Calculated density and volume per atom of crystals that contain gold

We calculated the density and volume per atom of 14 crystals that contain gold with PBEsol as implemented in the unnamed code, and the table that follows reports the values obtained.

| crystal | density (g/cm³) | volume per atom (Å³) |
|---|---|---|
| AuPd (CsCl type) | 15.94 | 15.805 |
| AgAu2Sb2 (I4/mmm) | 11.17 | 22.159 |
| AgAu5Sn6 (P-3m1) | 11.10 | 22.506 |
| InAgAuPd (P3m1) | 10.90 | 20.029 |
| InAuPd2Sn2 (P-3m1) | 10.89 | 19.370 |
| InCuAuPd (P3m1) | 10.81 | 18.492 |
| CuAuTe2 (R-3m) | 10.00 | 21.405 |
| In4Au (I4/mmm) | 9.33 | 23.361 |
| MgAuSn (half-Heusler) | 8.52 | 22.078 |
| ScAlAu (P6_3mc) | 8.30 | 17.933 |
| CaCuAuSn2 (P-1) | 8.02 | 22.280 |
| Ca2AgAuSb4 (P-4m2) | 7.52 | 24.081 |
| ZnAu2SiSe4 (I-4) | 7.16 | 23.289 |
| Al2AgAuS4 (P3m1) | 5.68 | 17.787 |

The volume per atom of Ca2AgAuSb4, 24.081 Å³, is the largest in the set, whereas that of AuPd, 15.805 Å³, is the smallest. No evident connection between the volume per atom and the density can be read from the table.

To obtain the density in g/cm³, the mean atomic mass in u is divided by the volume per atom in Å³, and the quotient is multiplied by 1.6605. If only the 4 crystals that contain palladium are considered, the average volume per atom is 18.424 Å³, whereas the other crystals give an average of 21.688 Å³.